# Effective hole mass and volume per atom for a set of crystals of space group P3m1 that contain tellurium

Listed below are 6 crystals of space group P3m1 that contain tellurium with their effective hole mass and volume per atom. The values were calculated in CP2K at the optB88-vdW level.

| crystal | hole mass (mₑ) | volume per atom (Å³) |
|---|---|---|
| Al4TeSeS2 | 0.319 | 25.2 |
| Zn3PbTe4 | 0.359 | 33.9 |
| Zn3CdTe4 | 0.205 | 31.7 |
| ZnPbTe2 | 0.358 | 38.2 |
| MgZn3Te4 | 0.233 | 31.2 |
| GeBi2Sb2Te7 | 0.099 | 34.5 |

No clear relation between the volume per atom and the effective hole mass was seen in this table.